# Distance to the site's neighbours, density of states near the Fermi level and change in volume per atom computed for a set of point defects in crystals that contain cobalt

For 8 point defects in crystals that contain cobalt, the distance to the site's neighbours, density of states near the Fermi level and change in volume per atom were calculated with PBEsol using VASP 6.6.1, and the results are given below.

| crystal | crystal structure | defect | mean distance to neighbours (Å) | DOS within 0.4 eV of the Fermi level (states/eV per atom) | change in volume (%) |
|---|---|---|---|---|---|
| FeCoB | Ima2 | 25% C | 2.095 | 0.86 | -0.80 |
| Al3Co2 | C2/m | 8.33% Fe | 2.584 | 0.56 | -0.02 |
| V6CoIr | Pm-3 | Ni-doped, cell of 32 atoms | 2.615 | 0.93 | 0.14 |
| Al4CoNiRu2 | Cmmm | 25% Ir | 2.712 | 0.44 | 0.20 |
| Al3Co | Cu3Au type | 25% Ni | 2.676 | 0.42 | 0.75 |
| Co3S4 | Fd-3m | 8.33% Al | 2.258 | 0.59 | 2.79 |
| Co | hcp | 6.25% Pt | 2.514 | 0.97 | 3.35 |
| Fe3Co4Ni5 | Pm | 20% Au | 2.566 | 0.85 | 5.71 |

Of all entries, the change in volume per atom of Fe3Co4Ni5 with 20% Au was largest (5.71 %), and that of FeCoB with 25% C was smallest (-0.80 %). In these results, change in volume per atom and density of states near the Fermi level did not appear to be related in any clear way. Of the entries, 3 contain aluminium. Their mean change in volume per atom was 0.31 %, compared with 2.24 % for the others.